### Computed band gap, density, formation energy and volume per atom of crystals of four elements

Below are the band gap, density, formation energy and volume per atom of 11 crystals of four elements. All values were calculated with r2SCAN using VASP.

```
crystal       structure  band gap (eV)  density (g/cm³)  formation energy (eV/atom)  volume per atom (Å³)
Al2B4PN5           C222          2.515             3.29                      −0.872                   8.3
AlGaB2N4           P3m1          4.137             4.30                      −0.861                   8.4
TaNbVC2             R3m          0.000             9.68                      −0.635                  12.0
YGa3Cu4O8          C2/m          1.193             5.85                      −1.723                  12.1
ZrBN2Cl           I-4m2          2.977             3.99                      −1.393                  13.8
YAlIn2N4             P1          1.364             5.67                      −0.854                  14.7
Al3Ga2In2As7      I-4m2          1.236             4.75                      −0.499                  24.3
MgSc4ZnSe8        F-43m          0.963             4.38                      −1.740                  24.4
Zn4Hg2TeSe5        P3m1          0.000             6.34                      −0.562                  25.8
BiP3Te4Se2         Imm2          0.000             6.21                       0.239                  25.9
Cd2Sn2TeSe3      P4/mmm          0.000             6.51                      −0.451                  26.4
```

Where the density is higher, the band gap tends to be smaller. Compared with Al2B4PN5, AlGaB2N4 has the higher density (4.30 g/cm³ against 3.29 g/cm³), yet its band gap, at 4.137 eV against 2.515 eV, is larger.

These results do not establish that all of the crystals can be made, and some exist only on paper.